### A survey of point defects in crystals that contain hafnium by calculated distance to the site's neighbours and change in volume per atom

Calculations with MACE-MPA-0 in MACE 0.3.16 supply the distance to the site's neighbours and change in volume per atom of the 10 point defects in crystals that contain hafnium gathered in the following table.

| crystal | crystal structure | defect | mean distance to neighbours (Å) | change in volume (%) |
|---|---|---|---|---|
| HfSi2 | Cmcm | 25% Zr | 2.787 | 0.8 |
| HfTiSi4 | F222 | Nb-doped, cell of 36 atoms | 2.707 | -0.7 |
| Hf4N3 | I4/mmm | 16.7% P | 2.450 | 6.8 |
| HfN | rock salt | 3.7% Cd | 2.352 | 0.6 |
| Zr4Hf3C2N5 | I4mm | 20% O | 2.338 | 0.2 |
| ScHfCN | R3m | 25% O | 2.324 | -0.5 |
| HfCr3N4 | Pm-3m | Nb-doped, cell of 32 atoms | 2.198 | 0.6 |
| HfSnO4 | Pmn2_1 | 12.5% N | 2.113 | 0.8 |
| HfO2 | P4_2/nmc | 25% N, −2% biaxial strain in the (001) plane | 2.068 | 0.2 |
| HfSi4C5 | I-4 | B-doped, cell of 40 atoms | 2.027 | 0.5 |

In this table the change in volume per atom and the distance to the site's neighbours show no clear relation. On average, the distance to the site's neighbours is 2.507 Å for the 3 crystals that contain silicon, against 2.263 Å for the rest.